# Calculated transverse speed of sound and minimum direct gap of crystals of three elements

The following values of transverse speed of sound and minimum direct gap were obtained from r2SCAN calculations in the unnamed code for 10 crystals of three elements.

```
crystal	transverse speed of sound (km/s)	minimum direct gap (eV)
Cs2SnCl6 (Fm-3m)	1.37	3.19
ZnCdSb4 (F222)	1.76	0.30
ThCs2F6 (P-62m)	1.77	7.11
SrWO4 (I4_1/amd)	2.05	5.06
Zn3Te2Se (P3m1)	2.18	1.10
RbCdF3 (cubic perovskite)	2.32	5.62
ScAuO2 (R-3m)	2.32	2.28
Ga3InP4 (P3m1)	3.37	1.26
ZrSO (P2_13)	3.44	3.50
SrCaO2 (P4/mmm)	4.01	3.86
```

There is no clear tendency linking the transverse speed of sound to the minimum direct gap here. Separating the 4 crystals that contain oxygen from the rest gives a mean transverse speed of sound of 2.96 km/s for the former and 2.13 km/s for the latter.